Films that contain indium: ionisation energy, electron affinity and minimum direct gap

This log entry collects the ionisation energy, electron affinity and minimum direct gap of 6 films that contain indium, calculated at the optB88-vdW level in SIESTA. Relaxation of the structures was done separately, with PBE, ahead of these runs.

| crystal | crystal structure | film | ionisation energy (eV) | electron affinity (eV) | minimum direct gap (eV) |
|---|---|---|---|---|---|
| In2AsP(110) | I-42d | 8.6 Å | 5.1 | 4.09 | 1.033 |
| InN(10-10) | wurtzite | 15.5 Å | 5.3 | 5.06 | 0.217 |
| AlGaInP3(010) | Imm2 | 4.0 Å | 5.6 | 3.85 | 1.723 |
| Sc3InN4(010) | C2/m | 6.5 Å | 4.2 | 3.20 | 0.990 |
| GaInAs2(11-20) | P3m1 | 8.4 Å | 5.2 | 4.07 | 1.131 |
| In2SbAs(100) | P-4m2 | 11.4 Å | 4.7 | 4.28 | 0.378 |

At the top of the range sits InN(10-10), with an electron affinity of 5.06 eV. Sc3InN4(010) is at the bottom with 3.20 eV. As a rule, though with exceptions, the minimum direct gap is smaller in crystals whose electron affinity is larger. Compared with Sc3InN4(010), GaInAs2(11-20) has a larger electron affinity, 4.07 eV against 3.20 eV, and nevertheless a larger minimum direct gap, 1.131 eV against 0.990 eV.